**On the elastic constants C44 of crystals that contain bismuth**

The following table contains the elastic constants C44 of 13 crystals that contain bismuth. These values were obtained by calculation with PET-OMat-S+D3(BJ), run in UPET 0.3.1. The mean atomic mass was determined from the chemical formula and not from the calculations.

<table>
<tr><th>crystal</th><th>structure</th><th>mean atomic mass (u)</th><th>C44 (GPa)</th></tr>
<tr><td>TiCoBi</td><td>half-Heusler</td><td>105</td><td>53.9</td></tr>
<tr><td>Bi3TeSe2</td><td>P-3m1</td><td>152</td><td>27.1</td></tr>
<tr><td>Bi2Te3</td><td>R-3m</td><td>160</td><td>26.5</td></tr>
<tr><td>TaNb2BiO10</td><td>P-4</td><td>53</td><td>26.1</td></tr>
<tr><td>BiPTe2Se</td><td>R3m</td><td>115</td><td>26.0</td></tr>
<tr><td>BiSbTe3</td><td>R3m</td><td>143</td><td>25.5</td></tr>
<tr><td>BiAsTe2Se</td><td>R3m</td><td>124</td><td>24.6</td></tr>
<tr><td>Bi2Se3</td><td>R-3m</td><td>131</td><td>20.9</td></tr>
<tr><td>BiSbS2</td><td>P3m1</td><td>99</td><td>20.1</td></tr>
<tr><td>BiSbSeS2</td><td>R3m</td><td>95</td><td>19.6</td></tr>
<tr><td>GaInBiAs</td><td>R3m</td><td>117</td><td>18.9</td></tr>
<tr><td>Mg3Bi2</td><td>P-3m1</td><td>98</td><td>17.6</td></tr>
<tr><td>BiSbI6</td><td>R-3</td><td>137</td><td>5.8</td></tr>
</table>

The highest elastic constant C44 in the table was that of TiCoBi (53.9 GPa), and the lowest was that of BiSbI6 (5.8 GPa). Within this table, the elastic constant C44 showed no consistent dependence on the mean atomic mass. Whether every one of these crystals could be synthesised was not addressed by the calculations. Some were known only as hypothetical structures.